For 19 phosphorus-doped crystals that contain selenium, the change in volume per atom and maximum gap near the Fermi level were calculated with PBE+D3(BJ). The program used was VASP. The table below shows the results.

| crystal | crystal structure | defect | change in volume (%) | max. gap near the Fermi level (eV) |
|---|---|---|---|---|
| Sb4Te3Se3 | P1 | P-doped, cell of 30 atoms | −2.8 | 0.239 |
| Sn2SeS3 | Pmc2_1 | P-doped, cell of 24 atoms | −2.3 | 0.271 |
| ScAsTeSe2 | R3m | P-doped, cell of 35 atoms | −2.0 | 0.413 |
| SnSeS | P6_3mc | P-doped, +0.75% biaxial strain in the (0001) plane, cell of 24 atoms | −2.0 | 0.274 |
| GaSe | R3m | P-doped, cell of 28 atoms | −1.9 | 0.508 |
| W2SeS3 | Pmm2 | P-doped, cell of 24 atoms | −1.5 | 0.555 |
| WTeSe | P6_3mc | P-doped, cell of 24 atoms | −1.4 | 0.213 |
| W3MoSe8 | Pmm2 | P-doped, cell of 24 atoms | −1.3 | 0.448 |
| WSe2 | P6_3/mmc | P-doped, cell of 24 atoms | −1.3 | 0.554 |
| MoSeS | P-6m2 | P-doped, cell of 36 atoms | −1.1 | 0.240 |
| ZrHf3Se4S4 | P3m1 | P-doped, cell of 36 atoms | −1.1 | 0.382 |
| Mo2Se3S | P3m1 | P-doped, cell of 24 atoms | −0.9 | 0.219 |
| Hg3AsSe4I | P6_3mc | P-doped, cell of 36 atoms | −0.8 | 0.729 |
| BiSbSe2I2 | Pmn2_1 | P-doped, cell of 24 atoms | −0.7 | 1.048 |
| WSeS | P6_3mc | P-doped, cell of 24 atoms | −0.7 | 0.508 |
| Mo2SeS3 | P-3m1 | P-doped, cell of 36 atoms | −0.6 | 0.201 |
| Al4SeS3 | P3m1 | P-doped, cell of 32 atoms | −0.4 | 0.596 |
| Sb2TeSeS | R3m | P-doped, −1.5% biaxial strain in the (0001) plane, cell of 35 atoms | −0.4 | 0.329 |
| ZrSnSeS3 | P3m1 | P-doped, cell of 24 atoms | −0.1 | 0.359 |

P-doped ZrSnSeS3 has the largest change in volume per atom, −0.1 %. P-doped Sb4Te3Se3 has the smallest, −2.8 %. Knowing the change in volume per atom of a crystal in this table does not tell us much about its maximum gap near the Fermi level.